### Crystals that contain tantalum: mean nearest-neighbour distance, electron–phonon coupling constant and Drude plasma energy

Below you'll find 8 crystals that contain tantalum with their mean nearest-neighbour distance, electron–phonon coupling constant and Drude plasma energy. These are calculated values. The method was r2SCAN, run in the unnamed plane-wave code. The mean atomic mass is not a result of the calculations. It follows from the formula.

```
crystal     structure  mean nearest-neighbour distance (Å)  electron–phonon coupling λ  mean atomic mass (u)  Drude plasma energy (eV)
TaN             P-62m                               2.0814                        0.11                    97                      3.25
TaNbMo4          Cmmm                               2.7457                        0.20                   110                      6.98
TaSi2          I4/mmm                               2.6738                        0.30                    79                      5.86
TaNbSi           Fmmm                               2.6035                        0.36                   101                      3.21
TaNb2WC2         P3m1                               2.1675                        0.37                    96                      4.48
ZrTa2NbSi2       Fmm2                               2.6362                        0.44                   100                      3.91
TiTaRu2       Heusler                               2.6952                        0.73                   108                      4.97
TaMoSi           Fmmm                               2.5608                        0.92                   102                      3.90
```

TaNbMo4 has the highest Drude plasma energy in the table, at 6.98 eV. TaNbSi has the lowest, at 3.21 eV. Crystals with a higher Drude plasma energy mostly have a larger mean nearest-neighbour distance as well. It is a tendency, not a strict rule. Compare TaNb2WC2 with TaNbSi. TaNb2WC2 has the higher Drude plasma energy of the two, 4.48 eV against 3.21 eV. Its mean nearest-neighbour distance is still smaller, 2.1675 Å against 2.6035 Å. The Drude plasma energy hardly differs between TaN and TaNbSi (3.25 eV and 3.21 eV). The mean nearest-neighbour distance does: 2.0814 Å for TaN, 2.6035 Å for TaNbSi.